**A table of distance to the site's neighbours, change in volume per atom and density of states near the Fermi level for point defects in crystals that contain tin**

What follows is a table of 8 point defects in crystals that contain tin with their distance to the site's neighbours, change in volume per atom and density of states near the Fermi level, each value calculated with PBE in the unnamed plane-wave code.

```
crystal     crystal structure                      defect  mean distance to neighbours (Å)  change in volume (%)  DOS within 0.4 eV of the Fermi level (states/eV per atom)
Sn4Te2SeS5                 Cm                     16.7% I                            3.214                  0.70                                                      0.177
Cu5AuSn2                 Amm2                      25% Pb                            2.948                  2.69                                                      0.296
AlCu3Ag3Sn                 Pm  Zn-doped, cell of 32 atoms                            2.898                  0.76                                                      0.278
Cu2AuSn3                   Cm                    8.33% Pb                            2.860                  0.85                                                      0.362
MnCu2SnS4               I-42m                    6.25% Br                            2.784                  2.35                                                      0.204
Mn3Co3Sn2                Amm2                    8.33% Ti                            2.744                  1.33                                                      1.077
Ni2CuSn                  Amm2  Ga-doped, cell of 32 atoms                            2.615                 -1.47                                                      0.601
Zr2SnC               P6_3/mmc  Cl-doped, cell of 32 atoms                            2.505                  1.64                                                      0.388
```

The density of states near the Fermi level and the distance to the site's neighbours broadly run against each other here, so that a higher density of states near the Fermi level usually comes with a smaller distance to the site's neighbours. Cu5AuSn2 with 25% Pb and MnCu2SnS4 with 6.25% Br go against the trend. With a density of states near the Fermi level of 0.296 states/eV per atom, Cu5AuSn2 with 25% Pb lies above MnCu2SnS4 with 6.25% Br at 0.204 states/eV per atom, while its distance to the site's neighbours is larger, at 2.948 Å against 2.784 Å. Mn3Co3Sn2 with 8.33% Ti and Cl-doped Zr2SnC go against it too, since Mn3Co3Sn2 with 8.33% Ti has the higher density of states near the Fermi level (1.077 states/eV per atom against 0.388 states/eV per atom) and yet its distance to the site's neighbours is larger than that of Cl-doped Zr2SnC (2.744 Å against 2.505 Å). Of all the crystals in the table, Mn3Co3Sn2 with 8.33% Ti has the highest density of states near the Fermi level, at 1.077 states/eV per atom, while Sn4Te2SeS5 with 16.7% I has the lowest, at 0.177 states/eV per atom.